Calculated density of states near the Fermi level, mean nearest-neighbour distance and maximum atomic spin moment of films with (100) faces

Below are the density of states near the Fermi level, mean nearest-neighbour distance and maximum atomic spin moment of 6 films with (100) faces. All values come from PBEsol calculations run in the unnamed code.

```
crystal          crystal structure                     film  DOS within 0.2 eV of the Fermi level (states/eV per atom)  mean nearest-neighbour distance (Å)  max. spin moment of an atom (μB)
LaMnAs(100)                      –   8 Å, La at the surface                                                       0.90                                 2.52                              1.80
Mn2Ni3Pd(100)                    –   8 Å, Mn at the surface                                                       0.88                                 2.45                              3.61
Fe2SbAs3(100)                    –  10 Å, Sb at the surface                                                       0.66                                 2.34                              1.17
MnFe5(100)                    C2/m                    3.4 Å                                                       1.42                                 2.29                              2.59
Ti2Nb2SeO7(100)                  –  13 Å, Se at the surface                                                       0.50                                 1.99                              0.11
VWO4(100)                     Cmmm                    6.6 Å                                                       0.35                                 1.85                              0.86
```

- Looking at the mean nearest-neighbour distance, LaMnAs(100) comes out on top with 2.52 Å, and VWO4(100) comes last with 1.85 Å.
- Broadly speaking, the crystals whose maximum atomic spin moment is larger are also the ones whose mean nearest-neighbour distance is larger.
- One exception is Mn2Ni3Pd(100) compared with LaMnAs(100): Mn2Ni3Pd(100) has the larger maximum atomic spin moment of the two (3.61 μB against 1.80 μB), yet its mean nearest-neighbour distance is smaller (2.45 Å against 2.52 Å).